## Formation energy and mean nearest-neighbour distance across crystals that contain tin

Below are formation energy and mean nearest-neighbour distance of 10 crystals that contain tin. The values come from PBE calculations run in VASP.

| crystal | structure | formation energy (eV/atom) | mean nearest-neighbour distance (Å) |
|---|---|---|---|
| SnPbTeS | C2/m | -0.39 | 3.015 |
| CuAgSn | I4/mmm | 0.04 | 2.743 |
| Cu2AuPdSn4 | P2/m | -0.17 | 2.710 |
| Si5Ge6Sn | Cm | 0.05 | 2.434 |
| Cu4SnP10 | R3m | -0.15 | 2.252 |
| ZnSnO2 | R3m | -1.12 | 2.093 |
| TiSnO3 | Imma | -2.22 | 2.093 |
| GeSn5N8 | Pm | 0.29 | 1.998 |
| Si5Ge2SnC4 | Pm | 0.55 | 1.961 |
| Si2SnPbO8 | Pmmm | -1.61 | 1.903 |

In this set, mean nearest-neighbour distance does not follow formation energy in any clear way. At the top of the mean nearest-neighbour distance range is SnPbTeS with 3.015 Å. At the bottom is Si2SnPbO8 with 1.903 Å.